The table below gives the surface energy, density of states near the Fermi level and work function of 11 films that contain platinum, as calculated with LDA in the unnamed code.

| crystal | crystal structure | film | surface energy (J/m²) | DOS within 0.2 eV of the Fermi level (states/eV per atom) | work function (eV) |
|---|---|---|---|---|---|
| Fe3CoNiPt(11-20) | P3m1 | 7.9 Å | 2.62 | 1.04 | 5.29 |
| Cu4Pt(10-11) | R-3m | 6.7 Å | 2.08 | 0.42 | 5.15 |
| Cu3Pt(100) | P2/m | 4.2 Å | 2.36 | 0.71 | 5.59 |
| CoPt(11-20) | R-3m | 5.3 Å | 2.57 | 1.34 | 5.26 |
| NiPtSiGe(001) | P2_1 | 14.1 Å | 1.43 | 0.35 | 5.02 |
| PdPtSi2(010) | Pmc2_1 | 5.9 Å | 2.32 | 0.52 | 5.16 |
| Co3Pd2PtO6(100) | C2/m | 6.3 Å | 2.50 | 0.72 | 5.68 |
| NiPtSi2(010) | Pmc2_1 | 17.2 Å | 2.45 | 0.42 | 4.97 |
| Pt2SiGe(110) | Pmc2_1 | 9.3 Å | 1.23 | 0.28 | 5.03 |
| FeCo2Pt(010) | C2/m | 6.4 Å | 2.79 | 1.23 | 4.91 |
| Au2PtIr(11-20) | P-6m2 | 6.9 Å | 1.85 | 0.99 | 5.39 |

The surface energy and the density of states near the Fermi level broadly rise together: the crystals with a higher surface energy mostly have a higher density of states near the Fermi level. This does not hold for NiPtSi2(010) and Au2PtIr(11-20). The surface energy of NiPtSi2(010) is higher (2.45 J/m² against 1.85 J/m²), but its density of states near the Fermi level is lower, at 0.42 states/eV per atom against 0.99 states/eV per atom.

The surface energy is highest for FeCo2Pt(010) (2.79 J/m²) and lowest for Pt2SiGe(110) (1.23 J/m²). Averaged over the 4 crystals that contain cobalt, the surface energy comes to 2.62 J/m². The other crystals give a mean of 1.96 J/m².